# Computed maximum shift of a host atom and density of states near the Fermi level across point defects in crystals that contain silicon

Below are the calculated maximum shift of a host atom and density of states near the Fermi level of 8 point defects in crystals that contain silicon. All values were obtained with GFN1-xTB in tblite.

| crystal | crystal structure | defect | max. shift of a host atom (Å) | DOS within 0.4 eV of the Fermi level (states/eV per atom) |
|---|---|---|---|---|
| Si2Ge5Sn | P3m1 | Ge-on-Si antisite (site 1 of 2), cell of 32 atoms | 0.0 | 0.1 |
| Si3Ge2SnC2 | P3m1 | Si-on-Ge antisite (3-fold site), cell of 32 atoms | 0.1 | 0.1 |
| Si4Ge3Sn | P3m1 | Ge-on-Si antisite (next to 1 Ge and 3 Sn), cell of 32 atoms | 0.2 | 0.1 |
| Si2GeC | R3m | C-on-Ge antisite, +0.5% biaxial strain in the (0001) plane, cell of 28 atoms | 0.3 | 0.1 |
| TaSi3C4 | P3m1 | C interstitial, cell of 33 atoms | 0.4 | 0.3 |
| Si2Ge3C3 | P3m1 | Ge vacancy (site 2 of 3), cell of 31 atoms | 0.5 | 0.2 |
| Si4Ge3C | P-43m | C interstitial, cell of 33 atoms | 0.7 | 0.3 |
| Si4GeSnC4 | P3m1 | C vacancy (site 3 of 4), cell of 29 atoms | 1.1 | 0.2 |

As a rule, though with exceptions, the crystals with a higher density of states near the Fermi level also have a larger maximum shift of a host atom. The C interstitial in TaSi3C4 and the C vacancy in Si4GeSnC4 run against this tendency: the C interstitial in TaSi3C4 has the higher density of states near the Fermi level (0.3 states/eV per atom against 0.2 states/eV per atom), yet its maximum shift of a host atom is smaller (0.4 Å against 1.1 Å). The largest maximum shift of a host atom in the table belongs to the C vacancy in Si4GeSnC4, at 1.1 Å. The smallest maximum shift of a host atom belongs to the Ge-on-Si antisite in Si2Ge5Sn, at 0.0 Å.